## Computed effective hole masses of selected crystals that contain hafnium

The table below lists the effective hole masses of 8 crystals that contain hafnium, calculated with PBEsol in VASP. The mean atomic mass is taken from the formula of each crystal, not from the calculations.

```
crystal,hole mass (mₑ),mean atomic mass (u)
ZrHf3S8 (Amm2),0.347,73.60
HfTiPb2O6 (P4/m),0.418,73.68
Hf2TiPb3O9 (Pm),0.540,78.03
HfTi3Ni4Si4 (P-43m),1.046,55.77
ZrHfGe2O8 (Pmm2),1.659,45.25
SrHf2Si6PbO18 (P312),1.920,39.58
ZrHf2TiO8 (C2/m),2.181,52.01
Hf2SiGeO8 (I-4m2),2.671,48.81
```

The effective hole mass ranges from 0.347 mₑ for ZrHf3S8 to 2.671 mₑ for Hf2SiGeO8. In general, the effective hole mass tends to be smaller where the mean atomic mass is higher, though not in every case. Not every pair follows the pattern. For Hf2TiPb3O9 and ZrHf3S8, the mean atomic masses are 78.03 u and 73.60 u, so Hf2TiPb3O9 has the higher mean atomic mass, yet the effective hole masses are 0.540 mₑ and 0.347 mₑ, and the effective hole mass of Hf2TiPb3O9 is the larger one. ZrHf2TiO8 and ZrHfGe2O8 form a further exception. The mean atomic mass of ZrHf2TiO8 is higher (52.01 u versus 45.25 u), while its effective hole mass (2.181 mₑ) is larger than that of ZrHfGe2O8 (1.659 mₑ). Averaged over the 3 crystals that contain silicon, the effective hole mass is 1.879 mₑ, compared with 1.029 mₑ for the rest.